Calculated mean nearest-neighbour distance and surface energy for films with (10-10) faces that contain nitrogen

We use the chgnet package to calculate, with CHGNet 0.3.0, the mean nearest-neighbour distance and surface energy of 9 films with (10-10) faces that contain nitrogen. The table collects the results.

```
crystal             crystal structure    film  mean nearest-neighbour distance (Å)  surface energy (J/m²)
HfN(10-10)                  NiAs type   8.1 Å                                 2.22                  1.030
InN(10-10)                   wurtzite  12.2 Å                                 2.15                  0.649
ZrHfN2(10-10)                    R-3m   5.5 Å                                 2.12                  1.301
NbN(10-10)                  NiAs type  10.2 Å                                 2.17                  0.749
Ta2N(10-10)                     P-31m  13.7 Å                                 2.13                  1.623
AlN(10-10)                   P6_3/mmc   5.7 Å                                 1.87                  1.367
ZrN(10-10)                  NiAs type  11.0 Å                                 2.26                  0.953
GaN(10-10)                   wurtzite   5.6 Å                                 1.88                  0.971
Al2GaB3P3N3(10-10)               P31m   4.8 Å                                 1.71                  0.588
```

Knowing the surface energy of a crystal in this table tells us little about its mean nearest-neighbour distance. We find the highest surface energy for Ta2N(10-10), at 1.623 J/m², and the lowest surface energy for Al2GaB3P3N3(10-10), at 0.588 J/m².